The table below lists the density of states near the Fermi level and net spin moment per atom of 8 films that contain boron, all calculated with r2SCAN in VASP 6.6.1. All structures had first been relaxed with PBEsol, and these relaxed structures were then used for the calculations.

```json
[
  {"crystal": "FeNiB2(010)", "crystal structure": "P2_1/m", "film": "4.5 Å", "DOS within 0.2 eV of the Fermi level (states/eV per atom)": 0.43, "net moment per atom (μB)": 0.403},
  {"crystal": "CrB2(10-11)", "crystal structure": "P6/mmm", "film": "7.7 Å", "DOS within 0.2 eV of the Fermi level (states/eV per atom)": 0.38, "net moment per atom (μB)": 0.225},
  {"crystal": "FeB(110)", "crystal structure": "I4_1/amd", "film": "4.1 Å", "DOS within 0.2 eV of the Fermi level (states/eV per atom)": 0.55, "net moment per atom (μB)": 0.984},
  {"crystal": "Fe4B3(001)", "crystal structure": "C2/c", "film": "7.4 Å", "DOS within 0.2 eV of the Fermi level (states/eV per atom)": 0.51, "net moment per atom (μB)": 1.187},
  {"crystal": "MnB(001)", "crystal structure": "Pnma", "film": "6.1 Å", "DOS within 0.2 eV of the Fermi level (states/eV per atom)": 0.58, "net moment per atom (μB)": 1.241},
  {"crystal": "FeB4(010)", "crystal structure": "Pnnm", "film": "7.9 Å", "DOS within 0.2 eV of the Fermi level (states/eV per atom)": 0.30, "net moment per atom (μB)": 0.112},
  {"crystal": "Mn2B(100)", "crystal structure": "I4/mcm", "film": "5.0 Å", "DOS within 0.2 eV of the Fermi level (states/eV per atom)": 0.47, "net moment per atom (μB)": 1.715},
  {"crystal": "AlFe2B2(100)", "crystal structure": "Cmmm", "film": "4.3 Å", "DOS within 0.2 eV of the Fermi level (states/eV per atom)": 0.49, "net moment per atom (μB)": 0.769}
]
```

- Broadly speaking, the net spin moment per atom and the density of states near the Fermi level rise together, though there are some exceptions.
- Mn2B(100) and FeB(110) are a case where the tendency fails, since Mn2B(100) has the larger net spin moment per atom (1.715 μB compared with 0.984 μB) but a density of states near the Fermi level that is lower (0.47 states/eV per atom compared with 0.55 states/eV per atom).
- Of the crystals in the table, Mn2B(100) has the largest net spin moment per atom (1.715 μB) and FeB4(010) has the smallest net spin moment per atom (0.112 μB).